## Films that contain magnesium and their mean nearest-neighbour distance and surface energy

We calculated the mean nearest-neighbour distance and surface energy of 12 films that contain magnesium with MACE-MPA-0, using MACE, and the results are collected in the table.

```
crystal          crystal structure    film  mean nearest-neighbour distance (Å)  surface energy (J/m²)
Mg10CdPb(10-10)              P-62m  14.3 Å                                3.124                   0.65
MgHg2(100)                  I4/mmm   3.9 Å                                2.995                   0.44
Mg2Hg(100)                    Pnma   9.2 Å                                2.937                   0.60
YMgAg(10-10)                 P-62m  19.6 Å                                2.937                   0.97
MgScGa(110)           half-Heusler   9.0 Å                                2.770                   1.01
SrMgTeSe(11-20)                R3m   8.7 Å                                2.760                   0.43
SrMg2As2(11-20)              P-3m1  13.2 Å                                2.754                   0.75
MgRh(110)                CsCl type  13.1 Å                                2.698                   1.47
Mg3ZnS4(110)                P4/mmm   7.6 Å                                2.515                   0.36
Mg2SeS(11-20)                  R3m  10.3 Å                                2.466                   0.49
Mg2ZnO3(001)                  Immm   9.1 Å                                2.052                   1.91
MgWO4(010)                    P2/c  17.3 Å                                1.909                   0.62
```

The highest surface energy in the table belongs to Mg2ZnO3(001), at 1.91 J/m², and the lowest to Mg3ZnS4(110), at 0.36 J/m². Between the mean nearest-neighbour distance and the surface energy there is no clear relation in this table.